# Table of density of states near the Fermi level and surface energy for films with (010) faces

Below are 17 films with (010) faces with their density of states near the Fermi level and surface energy. All values were calculated with PBEsol using CP2K.

```
crystal,crystal structure,film,DOS within 0.2 eV of the Fermi level (states/eV per atom),surface energy (J/m²)
HfTa3(010),Cmmm,4.7 Å,1.735,2.42
TiNi(010),P2_1/m,9.9 Å,0.986,2.47
TaW2Mo(010),Cmm2,6.8 Å,0.918,3.39
TiB(010),Pnma,4.6 Å,0.877,3.45
TaNb3Ru4(010),Cmmm,17.8 Å,0.831,3.19
HfTi3N2(010),Amm2,3.5 Å,0.794,2.41
VW2Si6(010),Immm,7.8 Å,0.764,2.67
HfNi(010),Cmcm,9.7 Å,0.720,1.93
ZrPtSi2(010),Pmc2_1,20.8 Å,0.593,2.54
TiPdSi2(010),Pmc2_1,9.5 Å,0.545,1.62
PtGe2(010),Pnnm,6.2 Å,0.529,1.26
TiGe2(010),Fddd,10.7 Å,0.519,1.51
NiPdGe2(010),Pmc2_1,6.0 Å,0.514,1.66
ZrTi2N3(010),Immm,4.4 Å,0.492,1.57
NiPtSiGe(010),Pmc2_1,17.6 Å,0.434,2.20
NiPdSi(010),Amm2,16.9 Å,0.316,1.83
Hf2TiC3(010),Cmmm,20.3 Å,0.131,1.97
```

Crystals with a higher surface energy tend to have a higher density of states near the Fermi level as well. Hf2TiC3(010) doesn't follow this tendency: its surface energy is higher than that of PtGe2(010) (1.97 J/m² against 1.26 J/m²), yet its density of states near the Fermi level is lower (0.131 states/eV per atom against 0.529 states/eV per atom).

NiPtSiGe(010) and TiPdSi2(010) also go against the trend. NiPtSiGe(010) has the higher surface energy (2.20 J/m² against 1.62 J/m²), yet its density of states near the Fermi level is lower (0.434 states/eV per atom against 0.545 states/eV per atom). The mean surface energy is 3.00 J/m² across the 3 crystals that contain tantalum, compared with 2.08 J/m² across the others.